Comparing crystals that contain sulfur by mean nearest-neighbour distance and density

Using PET-MAD-S 1.6 in UPET, we calculated the mean nearest-neighbour distance and density of 16 crystals that contain sulfur, and the results are collected in the table below. The mean atomic mass needs no calculation of this kind, as it follows from the formula alone.

```
crystal              mean nearest-neighbour distance (Å)  mean atomic mass (u)  density (g/cm³)
W4CS (I-4m2)                                      2.2291                   130           15.559
Pb4Se3S (Imma)                                    3.0294                   137            7.894
Pb4Te3S (Pm-3m)                                   3.2142                   155            7.774
CdSn2PbS4 (P4/mmm)                                2.8926                    86            5.875
Sn4TeSe2S5 (Cm)                                   2.6375                    77            4.965
Cd4SeS3 (Pm)                                      2.5557                    78            4.956
Cd4SeS3 (Pmm2)                                    2.5580                    78            4.955
Ga2CS (P3m1)                                      2.0658                    46            4.756
Cu2SnS3 (Imm2)                                    2.3169                    57            4.733
Zn4CdTeS4 (Cm)                                    2.3800                    63            4.671
ZnCd2S3 (I-4m2)                                   2.4461                    64            4.593
ZnBe3Se2S2 (I4/mmm)                               2.3569                    39            4.394
Ge4SeS7 (R3m)                                     2.4288                    49            4.131
KNbS2 (P6_3/mmc)                                  2.6615                    49            4.035
ScAs2S4I (P4/mmm)                                 2.5351                    56            3.399
K2NbAgS4 (Fddd)                                   2.5883                    51            3.032
```

- A higher mean atomic mass tends to go with a higher density in this table.
- The trend is not without exceptions. The mean atomic mass of ScAs2S4I is higher than that of Ga2CS, 56 u compared with 46 u, but the density of ScAs2S4I is lower: 3.399 g/cm³ against 4.756 g/cm³.
- Although its atoms are heavier, ScAs2S4I is less dense than Ga2CS. This comes down entirely to space: each atom in ScAs2S4I occupies 27.474 Å³, compared with 16.018 Å³ in Ga2CS.
- No crystal in the table has a density above that of W4CS, which comes to 15.559 g/cm³, and none falls below that of K2NbAgS4, at 3.032 g/cm³.